## Computed values of band gap and lattice parameter a for crystals of space group P-4m2

The following values of band gap and lattice parameter a were obtained from vdW-DF calculations in SIESTA for 6 crystals of space group P-4m2.

| crystal | band gap (eV) | a (Å) |
|---|---|---|
| Zr3HfS8 | 0.925 | 4.46 |
| Zr3HfO8 | 4.019 | 3.65 |
| YTaO4 | 2.325 | 3.62 |
| HfTaC2 | 0.000 | 3.50 |
| NbAlO4 | 2.045 | 3.43 |
| GaAlN2 | 2.693 | 3.20 |

Of all crystals listed, Zr3HfS8 has the largest lattice parameter a (4.46 Å), while GaAlN2 has the smallest (3.20 Å). The lattice parameter a and the band gap show no clear relation in this table. Although the lattice parameter a of Zr3HfO8 (3.65 Å) is close to that of YTaO4 (3.62 Å), their band gap differs clearly: 4.019 eV against 2.325 eV.